### Data set on point defects in crystals that contain potassium: distance to the site's neighbours, substitution energy, gap between filled and empty levels and maximum atomic spin moment

This section reports the distance to the site's neighbours, substitution energy, gap between filled and empty levels and maximum atomic spin moment of 6 point defects in crystals that contain potassium. The values were calculated with VASP 6.6.1, using r2SCAN.

```
crystal   crystal structure                      defect  mean distance to neighbours (Å)  substitution energy (eV)  gap between filled and empty levels (eV)  max. spin moment of an atom (μB)
K2NaAlF6              Fm-3m  Zn-doped, cell of 40 atoms                             2.27                      4.82                                     0.754                             0.442
KPTeH2O3                 Cm  Si-doped, cell of 32 atoms                             1.64                     -0.92                                     0.000                             0.192
KNiF3      cubic perovskite  Tl-doped, cell of 30 atoms                             2.87                      2.51                                     3.050                             1.706
RbKIBr               P4/mmm  Se-doped, cell of 32 atoms                             3.43                      2.44                                     0.797                             0.510
KAlSiO4                P6_3  In-doped, cell of 42 atoms                             2.01                      8.25                                     0.000                             0.119
KBr               CsCl type  Se-doped, cell of 32 atoms                             3.45                      3.14                                     0.000                             0.458
```

When the crystals are compared in pairs, the one with the larger gap between filled and empty levels usually also has the larger maximum atomic spin moment. Compare Zn-doped K2NaAlF6 and Se-doped KBr: the gap between filled and empty levels is larger for Zn-doped K2NaAlF6 (0.754 eV against 0.000 eV), whereas the maximum atomic spin moment of Zn-doped K2NaAlF6 is smaller (0.442 μB against 0.458 μB). This does not follow the tendency. The defects are neutral, and their energies refer to atoms exchanged with the pure elements.